# Sulfur vacancies: maximum gap near the Fermi level and maximum shift of a host atom

This table holds calculated values of maximum gap near the Fermi level and maximum shift of a host atom for 6 sulfur vacancies. The calculations used r2SCAN and were run in VASP.

| crystal | crystal structure | defect | max. gap near the Fermi level (eV) | max. shift of a host atom (Å) |
|---|---|---|---|---|
| Cd6SeS5 | Cm | S vacancy (site 2 of 5), cell of 35 atoms | 1.935 | 0.662 |
| Mg2SeS | R3m | S vacancy (site 1 of 2), cell of 31 atoms | 1.808 | 0.314 |
| MgS | rock salt | S vacancy, cell of 31 atoms | 1.746 | 0.066 |
| MgSc2S4 | spinel | S vacancy, cell of 27 atoms | 1.384 | 0.475 |
| WSeS | – | S vacancy, sheet, cell of 35 atoms | 1.314 | 0.097 |
| BeCd3Se2S2 | P3m1 | S vacancy (next to 4 Cd), cell of 31 atoms | 1.200 | 0.616 |

The maximum shift of a host atom spans from 0.066 Å for the S vacancy in MgS to 0.662 Å for the S vacancy in Cd6SeS5. In these data, the maximum gap near the Fermi level does not follow the maximum shift of a host atom in any clear way.